## Table: minimum optical phonon frequency and Young's modulus for crystals that contain tungsten

The table lists minimum optical phonon frequency and Young's modulus for 10 crystals that contain tungsten, calculated with PET-OMat-S in UPET 0.3.1.

```json
[
  {"crystal": "Ta2W3CN4 (P-6m2)", "min. optical phonon at Γ (cm⁻¹)": 51.17, "Young's modulus (GPa)": 384.1},
  {"crystal": "WMo3 (Cmme)", "min. optical phonon at Γ (cm⁻¹)": 52.05, "Young's modulus (GPa)": 307.8},
  {"crystal": "Nb2WMo3 (Cmm2)", "min. optical phonon at Γ (cm⁻¹)": 62.44, "Young's modulus (GPa)": 220.5},
  {"crystal": "ZnCdW2O8 (P2)", "min. optical phonon at Γ (cm⁻¹)": 81.35, "Young's modulus (GPa)": 109.6},
  {"crystal": "Ru6WMo (P-6m2)", "min. optical phonon at Γ (cm⁻¹)": 86.18, "Young's modulus (GPa)": 289.1},
  {"crystal": "HfNbWC3 (P3m1)", "min. optical phonon at Γ (cm⁻¹)": 87.15, "Young's modulus (GPa)": 438.5},
  {"crystal": "HfWSi (Ima2)", "min. optical phonon at Γ (cm⁻¹)": 87.17, "Young's modulus (GPa)": 217.1},
  {"crystal": "TaWCN (P-6)", "min. optical phonon at Γ (cm⁻¹)": 123.45, "Young's modulus (GPa)": 382.7},
  {"crystal": "NbW3Si8 (C2/m)", "min. optical phonon at Γ (cm⁻¹)": 140.83, "Young's modulus (GPa)": 368.1},
  {"crystal": "TiW4 (R-3m)", "min. optical phonon at Γ (cm⁻¹)": 152.45, "Young's modulus (GPa)": 236.8}
]
```

At the top in Young's modulus stands HfNbWC3 with 438.5 GPa, at the bottom ZnCdW2O8 with 109.6 GPa. Sorted by minimum optical phonon frequency, the crystals show no clear pattern in Young's modulus. Of the crystals listed, 3 contain carbon. Their mean Young's modulus is 401.8 GPa, that of the others 249.9 GPa.